The table lists the minimum direct gap, electron affinity and ionisation energy of 13 films with (11-20) faces, which I calculated with PW91 in GPAW 26.7.0. The crystal structures had been relaxed with PBE before these calculations.

```
crystal	crystal structure	film	minimum direct gap (eV)	electron affinity (eV)	ionisation energy (eV)
In2BiSb(11-20)	R3m	7.2 Å	0.3	4.0	4.271
SrAuBi(11-20)	P6_3/mmc	9.8 Å	0.4	3.5	3.891
AgBiS2(11-20)	R-3m	8.1 Å	1.0	3.8	4.836
Mg2SeS(11-20)	P3m1	6.2 Å	3.0	3.2	6.136
InN(11-20)	wurtzite	7.2 Å	0.6	4.9	5.429
MgZn3Se2S2(11-20)	P3m1	10.0 Å	2.2	3.8	5.944
GaAlP2(11-20)	P3m1	3.9 Å	2.3	3.7	5.766
GaInS3(11-20)	R3c	12.9 Å	1.3	4.9	6.196
Si3Ge4C(11-20)	P3m1	3.8 Å	0.6	4.3	4.792
CdS(11-20)	wurtzite	10.5 Å	1.7	4.5	6.115
MgZnSe2(11-20)	P3m1	4.1 Å	3.1	3.2	6.306
Ga2S3(11-20)	R-3c	9.3 Å	0.7	5.7	6.378
MgZnTe2(11-20)	P3m1	11.2 Å	2.0	3.6	5.589
```

As a tendency, I see a larger minimum direct gap in the crystals whose ionisation energy is higher. Compared with GaAlP2(11-20), Ga2S3(11-20) has a higher ionisation energy (6.378 eV against 5.766 eV) and still a minimum direct gap that is smaller (0.7 eV against 2.3 eV). The highest ionisation energy I found is that of Ga2S3(11-20) (6.378 eV). The lowest ionisation energy is that of SrAuBi(11-20) (3.891 eV).